# Density and effective electron mass across crystals that contain aluminium

Below are 11 crystals that contain aluminium with their density and effective electron mass, each calculated with PBEsol using VASP 6.6.1.

```
crystal         structure  density (g/cm³)  electron mass (mₑ)
AlGa2In2As2P3          Cm              4.6                0.07
Al4Sb2AsP           P-42m              3.8                0.16
Al9GaIn2N12          P31m              4.3                0.27
ScAlBi2O6            I4/m              8.3                0.27
Al3As2P              P3m1              3.3                0.32
AlBAs2         I2_12_12_1              4.4                0.34
Mg2AlTlI8            Cmmm              4.9                0.45
Mg2AlInP2O10         P2_1              3.2                0.54
LiAl4Cu3O8             C2              4.0                0.62
LaYAl2O6               R3              5.4                0.64
Al2GeSnO6              R3              5.5                0.70
```

No clear trend links density and effective electron mass across these crystals.

Some of these crystals exist only on paper, and calculations of this kind cannot show whether all of them can be made.